# Computed minimum direct gaps of selected crystals that contain selenium

For 16 crystals that contain selenium, the table lists minimum direct gaps as calculated at the LDA level in FLEUR. All structures used here had first been relaxed with rVV10. Note on the table: the mean atomic mass is taken from the formula and is not a calculated quantity.

```json
[
  {"crystal": "WSe2 (R3m)", "minimum direct gap (eV)": 1.476, "mean atomic mass (u)": 114},
  {"crystal": "HfSeS (P3m1)", "minimum direct gap (eV)": 1.461, "mean atomic mass (u)": 97},
  {"crystal": "MoSe2 (R3m)", "minimum direct gap (eV)": 1.367, "mean atomic mass (u)": 85},
  {"crystal": "GeSe (wurtzite)", "minimum direct gap (eV)": 1.334, "mean atomic mass (u)": 76},
  {"crystal": "WTeSe (P6_3mc)", "minimum direct gap (eV)": 1.182, "mean atomic mass (u)": 130},
  {"crystal": "WMoSe4 (P-3m1)", "minimum direct gap (eV)": 1.165, "mean atomic mass (u)": 99},
  {"crystal": "GeSe2 (I-42d)", "minimum direct gap (eV)": 1.151, "mean atomic mass (u)": 77},
  {"crystal": "ZrSeS (P3m1)", "minimum direct gap (eV)": 1.144, "mean atomic mass (u)": 67},
  {"crystal": "MoTeSe (P-3m1)", "minimum direct gap (eV)": 1.122, "mean atomic mass (u)": 101},
  {"crystal": "Mo2TeSeS2 (P3m1)", "minimum direct gap (eV)": 1.084, "mean atomic mass (u)": 77},
  {"crystal": "GeSe (Pnma)", "minimum direct gap (eV)": 0.848, "mean atomic mass (u)": 76},
  {"crystal": "GeSnSe2 (Pmc2_1)", "minimum direct gap (eV)": 0.833, "mean atomic mass (u)": 87},
  {"crystal": "Sc2Ge2Se5 (P-3m1)", "minimum direct gap (eV)": 0.753, "mean atomic mass (u)": 70},
  {"crystal": "ScGeSnSbSe5 (P3m1)", "minimum direct gap (eV)": 0.699, "mean atomic mass (u)": 84},
  {"crystal": "PtGeSe2S2 (P2/m)", "minimum direct gap (eV)": 0.225, "mean atomic mass (u)": 82},
  {"crystal": "SnPbTeSe (R3m)", "minimum direct gap (eV)": 0.200, "mean atomic mass (u)": 133}
]
```

In this set, knowing the mean atomic mass of a crystal tells little about its minimum direct gap. The minimum direct gap is largest for WSe2 and smallest for SnPbTeSe.